Calculated band gap, electron affinity and ionisation energy for films that contain germanium

The table lists 12 films that contain germanium with their band gap, electron affinity and ionisation energy. All values were calculated with LDA in GPAW 26.7.0. The structures were relaxed beforehand with PBEsol.

\begin{tabular}{lrrrrr}
\hline
crystal & crystal structure & film & band gap (eV) & electron affinity (eV) & ionisation energy (eV) \\
\hline
TiGeO4(010) & Cmmm & 12.9 Å & 1.27 & 6.8 & 8.081 \\
Ge3N4(0001) & P6\_3/m & 7.7 Å & 0.81 & 5.4 & 6.232 \\
TiGe2O6(001) & C2 & 5.8 Å & 2.48 & 5.0 & 7.493 \\
Si2GeN4(010) & P2\_1/m & 7.4 Å & 0.95 & 5.0 & 5.940 \\
BeGeAsP(11-20) & R3m & 7.5 Å & 0.28 & 4.9 & 5.175 \\
CdGeAsP(11-20) & R3m & 4.1 Å & 1.10 & 4.5 & 5.566 \\
Ge2SnTe2Se(010) & Cm & 6.3 Å & 0.53 & 4.3 & 4.808 \\
GeSe2(110) & Pa-3 & 9.6 Å & 0.49 & 4.3 & 4.753 \\
GeS(11-20) & R3m & 9.4 Å & 0.73 & 4.1 & 4.876 \\
GeTe(11-20) & R3m & 16.6 Å & 0.63 & 4.1 & 4.777 \\
Ge5Te2Se2S(010) & Cm & 4.0 Å & 0.90 & 4.1 & 5.027 \\
Si5Ge(010) & Imm2 & 17.4 Å, H-capped & 0.72 & 3.9 & 4.649 \\
\hline
\end{tabular}

On the whole, a crystal with a larger electron affinity also has a higher ionisation energy. This is a tendency, not a law. Compare GeSe2(110) and GeS(11-20). GeSe2(110) has the larger electron affinity, 4.3 eV against 4.1 eV. But its ionisation energy, 4.753 eV, is lower than the 4.876 eV of GeS(11-20). The electron affinity ranges from 3.9 eV for Si5Ge(010) to 6.8 eV for TiGeO4(010).